For this exercise we take 9 crystals that contain platinum and tabulate their longitudinal speed of sound, bulk modulus and Young's modulus. Every value was calculated with PET-OMAD-S, using UPET 0.3.1.

```
crystal       structure  longitudinal speed of sound (km/s)  bulk modulus (GPa)  Young's modulus (GPa)
La2Hg3Pt3          Amm2                                2.92                84.2                     68
Cd8CuPt3          Pm-3m                                3.17                88.1                     34
GaCd3Pt2          Pn-3m                                3.26                99.6                     33
CsKPtC2            P2/m                                3.49                39.3                     42
ScPtSb     half-Heusler                                4.35               110.2                    137
Pt2AsN3            P2_1                                4.51               144.9                    190
Pt3WSi4              Pm                                4.79               191.4                    185
VPt2               Immm                                4.91               261.4                    304
PtP2               Pa-3                                5.73               171.3                    249
```

The bulk modulus is highest for VPt2 (261.4 GPa) and lowest for CsKPtC2 (39.3 GPa). As a general tendency, where the longitudinal speed of sound is higher, the bulk modulus is higher too. This does not hold for every pair. Although the longitudinal speed of sound of CsKPtC2 (3.49 km/s) is higher than that of Cd8CuPt3 (3.17 km/s), the bulk modulus of CsKPtC2 is lower: 39.3 GPa against 88.1 GPa.